Formation energy and volume per atom of crystals of space group Cm

For 7 crystals of space group Cm, formation energy and volume per atom were calculated with LDA using CP2K. The results are listed below. The mean atomic mass needs no calculation. It is fixed by the formula.

| crystal | mean atomic mass (u) | formation energy (eV/atom) | volume per atom (Å³) |
|---|---|---|---|
| Tl5BiSb4 | 171.79 | 0.1551 | 36.5 |
| Si3Ge6SnPb2 | 87.76 | 0.1404 | 24.2 |
| CdHg4Te4S | 145.72 | -0.2021 | 31.8 |
| BiSbI | 152.55 | -0.2612 | 34.2 |
| MgCd2Hg2Te3S2 | 109.72 | -0.4701 | 29.3 |
| AlGa3P2N2 | 40.76 | -0.5146 | 14.9 |
| GaAlN2 | 31.18 | -1.2899 | 10.7 |

The largest volume per atom in the table belongs to Tl5BiSb4 at 36.5 Å³, the smallest to GaAlN2 at 10.7 Å³. The ranking by volume per atom matches the ranking by mean atomic mass without exception.

Not every crystal here is known to be makeable, since calculations of this kind do not show that. Some exist only on paper.